The surface energy and mean nearest-neighbour distance shown here for 10 films that contain zirconium were not measured but calculated, with SevenNet-0 as implemented in SevenNet 0.13.0.

```json
[
  {"crystal": "Zr2Fe(101)", "crystal structure": "I4/mcm", "film": "8.3 Å", "surface energy (J/m²)": 1.65, "mean nearest-neighbour distance (Å)": 2.6107},
  {"crystal": "ZrHf2C3(10-10)", "crystal structure": "P-3m1", "film": "5.7 Å", "surface energy (J/m²)": 3.68, "mean nearest-neighbour distance (Å)": 2.1728},
  {"crystal": "ZrHfO4(110)", "crystal structure": "I4_1/a", "film": "3.6 Å", "surface energy (J/m²)": 0.85, "mean nearest-neighbour distance (Å)": 2.0213},
  {"crystal": "Zr2Ta3(0001)", "crystal structure": "R-3m", "film": "4.9 Å", "surface energy (J/m²)": 1.72, "mean nearest-neighbour distance (Å)": 2.6930},
  {"crystal": "ZrHf(11-20)", "crystal structure": "WC type", "film": "6.4 Å", "surface energy (J/m²)": 1.58, "mean nearest-neighbour distance (Å)": 2.9593},
  {"crystal": "ZrAl3(100)", "crystal structure": "I4/mmm", "film": "8.0 Å", "surface energy (J/m²)": 1.51, "mean nearest-neighbour distance (Å)": 2.8121},
  {"crystal": "ZrO2(001)", "crystal structure": "P2_1/c", "film": "10.4 Å", "surface energy (J/m²)": 1.22, "mean nearest-neighbour distance (Å)": 2.0439},
  {"crystal": "ZrAl(11-20)", "crystal structure": "WC type", "film": "7.7 Å", "surface energy (J/m²)": 1.49, "mean nearest-neighbour distance (Å)": 2.7540},
  {"crystal": "BaZrS3(001)", "crystal structure": "Pnma", "film": "13.9 Å", "surface energy (J/m²)": 0.43, "mean nearest-neighbour distance (Å)": 2.6084},
  {"crystal": "ZrWSi2(010)", "crystal structure": "Pmc2_1", "film": "20.0 Å", "surface energy (J/m²)": 2.15, "mean nearest-neighbour distance (Å)": 2.5630}
]
```

The surface energy ranged from 0.43 J/m² for BaZrS3(001) to 3.68 J/m² for ZrHf2C3(10-10). For these crystals, the surface energy was not a useful guide to the mean nearest-neighbour distance, as the two showed no clear relation.